# Calculated mean nearest-neighbour distance and density of crystals that contain molybdenum

The mean nearest-neighbour distance and density given below for 7 crystals that contain molybdenum were obtained from PBE calculations performed with VASP 6.6.1.

```
crystal	mean nearest-neighbour distance (Å)	density (g/cm³)
MgMoH2O5 (P-1)	1.54	3.050
Sr2TiMoO6 (P4/mmm)	2.13	5.509
V4MoAs4C (P3m1)	2.41	7.223
NiMoSi (half-Heusler)	2.43	6.897
Co3Ni3WMo (P-6m2)	2.52	11.224
NbMo (P4/mmm)	2.68	9.113
AgPtMo2 (Pmm2)	2.75	12.989
```

In most cases, a crystal whose density is higher also has a mean nearest-neighbour distance that is larger. V4MoAs4C and NiMoSi depart from this trend: V4MoAs4C has the higher density (7.223 g/cm³ against 6.897 g/cm³), yet its mean nearest-neighbour distance is smaller (2.41 Å against 2.43 Å). Across the table, the density is highest for AgPtMo2 (12.989 g/cm³) and lowest for MgMoH2O5 (3.050 g/cm³).